Computed volume per atom, density and lattice parameter c for a set of crystals of space group I4/m that contain nitrogen

For 10 crystals of space group I4/m that contain nitrogen, the table reports volume per atom, density and lattice parameter c as obtained from calculations with PET-MAD-S 1.6. These calculations were carried out in UPET. Unlike the other columns, the mean atomic mass comes from the formula alone.

```
crystal  mean atomic mass (u)  volume per atom (Å³)  density (g/cm³)   c (Å)
YIn4N5                   61.8                 13.02              7.9  4.7599
Nb4N5                    49.1                 11.22              7.3  4.2740
Zr4HfN5                  61.3                 12.06              8.4  4.5860
ZrTi4N5                  35.3                 10.13              5.8  4.3331
TaNb4N5                  62.3                 10.86              9.5  4.3544
Sc5PN4                   31.2                 12.75              4.1  4.7333
Sc4AlN5                  27.7                 10.73              4.3  4.4420
V4N5                     30.4                  9.01              5.6  3.9650
Ti4NbN5                  35.4                  9.78              6.0  4.2749
Ta4N5                    88.2                 11.23             13.0  4.2607
```

Where the lattice parameter c is larger, the volume per atom is usually larger as well. A counterexample is found in ZrTi4N5 and Ta4N5. With 4.3331 Å against 4.2607 Å, ZrTi4N5 has the larger lattice parameter c. With 10.13 Å³ against 11.23 Å³, its volume per atom is still smaller than that of Ta4N5. YIn4N5 shows the largest volume per atom in the table, with 13.02 Å³. V4N5 lies at the other end, with 9.01 Å³.